## Calculated surface energy, band gap and mean nearest-neighbour distance for films that contain sulfur

The surface energy, band gap and mean nearest-neighbour distance of 12 films that contain sulfur are given in the table. All of them were obtained from calculations with PBEsol in the unnamed plane-wave code.

```
crystal,crystal structure,film,surface energy (J/m²),band gap (eV),mean nearest-neighbour distance (Å)
Ba2SrS3(001),Immm,13.2 Å,0.7,1.94,3.00
Bi2Sb2Te5S(010),Cm,6.4 Å,0.4,0.00,2.80
LuS(001),rock salt,8.0 Å,0.6,0.00,2.57
Sc2TeS2(010),Immm,7.6 Å,0.4,1.04,2.56
ThSO(100),P4/nmm,9.8 Å,1.2,1.73,2.49
CdS(10-10),wurtzite,14.3 Å,0.4,1.34,2.48
NbS(10-10),NiAs type,14.1 Å,1.1,0.00,2.45
NaCrS2(11-20),R-3m,5.3 Å,0.8,0.00,2.39
Zn5Se2S3(100),C2,13.0 Å,0.9,1.38,2.29
Cu2GeSe2S(100),Cmc2_1,17.3 Å,0.2,0.30,2.28
CoS(10-10),NiAs type,11.4 Å,0.7,0.00,2.23
GaAg2BS4(100),I-4,8.2 Å,0.7,1.49,2.09
```

Knowing the surface energy of a crystal here tells you little about its band gap. The surface energy is highest for ThSO(100) (1.2 J/m²) and lowest for Cu2GeSe2S(100) (0.2 J/m²).